Here 15 films with (110) faces appear with their density of states near the Fermi level, net spin moment per atom and work function, each computed with WC using SIESTA 5.4.2. The structures come from a prior relaxation with PBEsol.

| crystal | crystal structure | film | DOS within 0.2 eV of the Fermi level (states/eV per atom) | net moment per atom (μB) | work function (eV) |
|---|---|---|---|---|---|
| Mn2Fe2Co(110) | C2/m | 11.1 Å | 1.34 | 1.812 | 4.089 |
| NiCu(110) | C2/m | 7.1 Å | 1.21 | 0.220 | 4.306 |
| AlCoCu(110) | I4mm | 4.0 Å | 0.94 | 0.363 | 4.421 |
| Co3Cu2Si4(110) | – | 11 Å, Cu at the surface | 0.54 | 0.059 | 4.422 |
| V2FeRu(110) | P4/mmm | 8.3 Å | 1.08 | 0.120 | 4.452 |
| MnNi(110) | CsCl type | 16.3 Å | 0.65 | 2.179 | 4.492 |
| VAlCo2(110) | Heusler | 4.0 Å | 1.24 | 0.003 | 4.515 |
| Fe3Si(110) | Fm-3m | 3.9 Å | 1.09 | 1.687 | 4.617 |
| Fe2Ni3Pt(110) | P4/mmm | 3.6 Å | 1.09 | 1.419 | 4.619 |
| FeNi2(110) | I4/mmm | 5.2 Å | 1.18 | 1.422 | 4.623 |
| AlFeCo2(110) | Heusler | 6.0 Å | 0.81 | 1.232 | 4.649 |
| Fe2PdPt(110) | Pmmm | 8.7 Å | 0.88 | 1.695 | 4.834 |
| FePt(110) | P4/mmm | 11.4 Å | 0.87 | 1.692 | 4.851 |
| CoNi2Cu(110) | Pmm2 | 6.0 Å | 1.25 | 0.770 | 5.083 |
| NiPt(110) | P4/mmm | 7.6 Å | 1.61 | 0.507 | 5.264 |

Sorting by the net spin moment per atom leaves the density of states near the Fermi level without any clear pattern. NiPt(110) has the highest density of states near the Fermi level in the table, 1.61 states/eV per atom, and Co3Cu2Si4(110) the lowest, 0.54 states/eV per atom.